This brief covers 10 crystals of space group Pm that contain oxygen. Their band gaps, as listed in the table, were calculated with WC in Quantum ESPRESSO. All calculations start from geometries previously relaxed with PBEsol. Unlike the other columns, the mean atomic mass is determined by the formula alone.

```
crystal	band gap (eV)	mean atomic mass (u)
LiSc2NbO6	3.733	28.58
Zr2HfTiO8	3.359	44.73
LiScNbBiO6	2.884	44.98
LiNbBi2O6	2.470	61.38
Zr2SiGeO8	2.314	34.26
ZrTi2Pb3O9	2.058	63.50
NaNbO3	1.955	32.78
Ta2NbSbO10	1.868	52.61
SiGeSn2O8	1.443	38.84
LiAgH2O2	0.000	24.80
```

Within this set, the band gap shows no consistent dependence on the mean atomic mass.